12 crystals of space group P-3m1 that contain nickel with their elastic constant C11, mean nearest-neighbour distance, elastic constant C13 and longitudinal speed of sound, calculated with EAM in LAMMPS.

```
crystal   C11 (GPa)  mean nearest-neighbour distance (Å)  C13 (GPa)  longitudinal speed of sound (km/s)
Fe2Ni9Pt        313                               2.4741        103                                 5.2
NiPd            230                               2.5658         96                                 4.5
Ni2Pd           233                               2.5278         92                                 4.7
FeNi4Pd         256                               2.5096         89                                 5.0
FeCoNi2         255                               2.5038         87                                 5.3
Fe3Co2Ni        294                               2.4544         87                                 5.4
Ni5Pd           270                               2.5090         82                                 5.0
Co2NiCu3        258                               2.5076         81                                 5.1
Fe8Ni3Pt        238                               2.5252         76                                 4.5
Fe8Ni3Cu        234                               2.5290         68                                 4.7
Fe8CoNi3        241                               2.5273         67                                 4.8
Fe5Ni           213                               2.5363         57                                 4.5
```

The 4 crystals that contain cobalt have a mean longitudinal speed of sound of 5.2 km/s, the others 4.8 km/s. Crystals with a higher longitudinal speed of sound mostly have a smaller mean nearest-neighbour distance. An exception is Fe8Ni3Cu: its longitudinal speed of sound is higher than that of Fe8Ni3Pt (4.7 km/s against 4.5 km/s), yet its mean nearest-neighbour distance is larger (2.5290 Å against 2.5252 Å).